Worked example: distance to the site's neighbours, change in volume per atom and substitution energy for chlorine-doped crystals

The distance to the site's neighbours, change in volume per atom and substitution energy of 14 chlorine-doped crystals are given below. These values come from calculations with PET-MAD-S 1.6 in UPET.

```
crystal   crystal structure                      defect  mean distance to neighbours (Å)  change in volume (%)  substitution energy (eV)
SnTe              rock salt  Cl-doped, cell of 32 atoms                             3.25                −0.020                     −0.45
PbSe              rock salt  Cl-doped, cell of 32 atoms                             3.20                 0.338                     −0.32
CdTe               wurtzite  Cl-doped, cell of 36 atoms                             2.91                −0.435                     −0.35
LiInSe2            I4_1/amd  Cl-doped, cell of 32 atoms                             2.84                −0.130                     −1.17
NiS               NiAs type  Cl-doped, cell of 36 atoms                             2.54                 0.681                      0.22
Ta3S5                    P1  Cl-doped, cell of 32 atoms                             2.53                −0.224                      0.01
MoP                 WC type  Cl-doped, cell of 36 atoms                             2.53                 0.336                      2.51
Zr2W2C3                 R3m  Cl-doped, cell of 28 atoms                             2.51                 3.057                      1.71
HfTaB2               P4/mmm  Cl-doped, cell of 32 atoms                             2.51                 1.781                     −1.04
MoB2                 P6/mmm  Cl-doped, cell of 24 atoms                             2.40                10.942                      3.88
Nb5C2N3               P-6m2  Cl-doped, cell of 40 atoms                             2.39                 1.465                      0.45
TaNb2CN2               P3m1  Cl-doped, cell of 24 atoms                             2.37                 2.580                      1.63
BAs             zinc blende  Cl-doped, cell of 54 atoms                             2.30                 0.860                      2.38
Ni3Sn2S2               R-3m  Cl-doped, cell of 28 atoms                             2.24                 0.779                      0.72
```

- For Cl-doped SnTe the distance to the site's neighbours is 3.25 Å, the largest value in the table. For Cl-doped Ni3Sn2S2 it is 2.24 Å, the smallest value.
- Next we compare the change in volume per atom with the distance to the site's neighbours. Crystals with a larger change in volume per atom mostly have a smaller distance to the site's neighbours.
- Cl-doped Zr2W2C3 and Cl-doped Ni3Sn2S2 run against this tendency. Although Cl-doped Zr2W2C3 has the larger change in volume per atom (3.057 %, compared with 0.779 % for Cl-doped Ni3Sn2S2), its distance to the site's neighbours of 2.51 Å is larger than the 2.24 Å of Cl-doped Ni3Sn2S2.
- Take Cl-doped PbSe (change in volume per atom 0.338 %) and Cl-doped MoP (change in volume per atom 0.336 %). These values are close. The distances to the site's neighbours, 3.20 Å and 2.53 Å, are not.

We consider neutral defects only. Each energy assumes that atoms are exchanged with the pure elements.